### Calculated minimum direct gaps of crystals of three elements

We computed the minimum direct gaps of 18 crystals of three elements with PBEsol in CP2K. The values are listed below. We did not relax the structures again. They had already been relaxed with r2SCAN. The column with the mean atomic mass contains no calculated values. These follow from the formula of each crystal.

```json
[
  {"crystal": "Zn3SeS2", "structure": "P3m1", "mean atomic mass (u)": 56.5, "minimum direct gap (eV)": 1.4},
  {"crystal": "Al2B3As5", "structure": "C2", "mean atomic mass (u)": 46.1, "minimum direct gap (eV)": 1.6},
  {"crystal": "Rb3W2Cl9", "structure": "P6_3/mmc", "mean atomic mass (u)": 67.4, "minimum direct gap (eV)": 1.2},
  {"crystal": "NaCoO2", "structure": "R-3m", "mean atomic mass (u)": 28.5, "minimum direct gap (eV)": 0.9},
  {"crystal": "Sc3In2N5", "structure": "R3m", "mean atomic mass (u)": 43.5, "minimum direct gap (eV)": 1.0},
  {"crystal": "HfSnO4", "structure": "P4/mmm", "mean atomic mass (u)": 60.2, "minimum direct gap (eV)": 0.8},
  {"crystal": "KTcS4", "structure": "I4_1/a", "mean atomic mass (u)": 44.1, "minimum direct gap (eV)": 0.7},
  {"crystal": "ScNbO4", "structure": "P2/c", "mean atomic mass (u)": 33.6, "minimum direct gap (eV)": 3.5},
  {"crystal": "B2PN", "structure": "P-4m2", "mean atomic mass (u)": 16.7, "minimum direct gap (eV)": 1.2},
  {"crystal": "KLuS2", "structure": "R-3m", "mean atomic mass (u)": 69.5, "minimum direct gap (eV)": 3.0},
  {"crystal": "Sc4InN5", "structure": "R-3m", "mean atomic mass (u)": 36.5, "minimum direct gap (eV)": 1.3},
  {"crystal": "Hf3TiO8", "structure": "Cmmm", "mean atomic mass (u)": 59.3, "minimum direct gap (eV)": 1.8},
  {"crystal": "HfSiO4", "structure": "P-6m2", "mean atomic mass (u)": 45.1, "minimum direct gap (eV)": 4.8},
  {"crystal": "CsCu2Cl3", "structure": "Cmcm", "mean atomic mass (u)": 61.1, "minimum direct gap (eV)": 1.6},
  {"crystal": "TiRuTe", "structure": "half-Heusler", "mean atomic mass (u)": 92.2, "minimum direct gap (eV)": 1.1},
  {"crystal": "Ba3WO6", "structure": "Fm-3m", "mean atomic mass (u)": 69.2, "minimum direct gap (eV)": 2.7},
  {"crystal": "Zr3HfO8", "structure": "R-3m", "mean atomic mass (u)": 48.3, "minimum direct gap (eV)": 3.7},
  {"crystal": "HfTi3O8", "structure": "Immm", "mean atomic mass (u)": 37.5, "minimum direct gap (eV)": 2.1}
]
```

The minimum direct gap does not follow the mean atomic mass in any obvious way here. The minimum direct gap ranges from 0.7 eV for KTcS4 to 4.8 eV for HfSiO4.